For this screening we calculated the maximum gap near the Fermi level and change in volume per atom of 13 aluminium-doped crystals that contain nitrogen using PBEsol as implemented in VASP 6.6.1, and the results are collected in the table.

| crystal | crystal structure | defect | max. gap near the Fermi level (eV) | change in volume (%) |
|---|---|---|---|---|
| Si3Ge3N8 | R3 | Al-doped, cell of 28 atoms | 2.83 | 1.478 |
| Si3Ge2SnN8 | Pm | Al-doped, cell of 28 atoms | 2.56 | 0.436 |
| Si4GeSnN8 | P1 | Al-doped, cell of 28 atoms | 2.52 | 1.303 |
| Ge3N4 | P6_3/m | Al-doped, cell of 28 atoms | 2.19 | 0.358 |
| GaN | zinc blende | Al-doped, cell of 32 atoms | 1.86 | −0.494 |
| HfGe5N8 | I-4 | Al-doped, cell of 28 atoms | 1.84 | 0.236 |
| Zr3Ge3N8 | C2 | Al-doped, cell of 28 atoms | 1.56 | 0.310 |
| Si3Sn3N8 | C2 | Al-doped, cell of 28 atoms | 1.25 | 0.941 |
| Sc4InN5 | I4/m | Al-doped, cell of 40 atoms | 0.76 | −1.709 |
| Sc2Ga3InN6 | Pm | Al-doped, cell of 24 atoms | 0.73 | −0.906 |
| Y2ScInN4 | R3m | Al-doped, cell of 32 atoms | 0.68 | −1.914 |
| Sc5InN6 | P2/m | Al-doped, cell of 24 atoms | 0.66 | −1.874 |
| Sc3InN4 | Pmmm | Al-doped, cell of 32 atoms | 0.55 | −2.195 |

Among these crystals, Al-doped Si3Ge3N8 has the largest change in volume per atom, at 1.478 %, while Al-doped Sc3InN4 has the smallest change in volume per atom, at −2.195 %. There is a general tendency for a larger maximum gap near the Fermi level to come with a larger change in volume per atom, with some exceptions. Not every crystal fits, though. Al-doped Si3Sn3N8 has a change in volume per atom of 0.941 % against −0.494 % for Al-doped GaN, but its maximum gap near the Fermi level, at 1.25 eV, is smaller than the 1.86 eV of Al-doped GaN. Averaged over the 5 crystals that contain indium, the change in volume per atom is −1.720 %. For the others it is 0.571 %.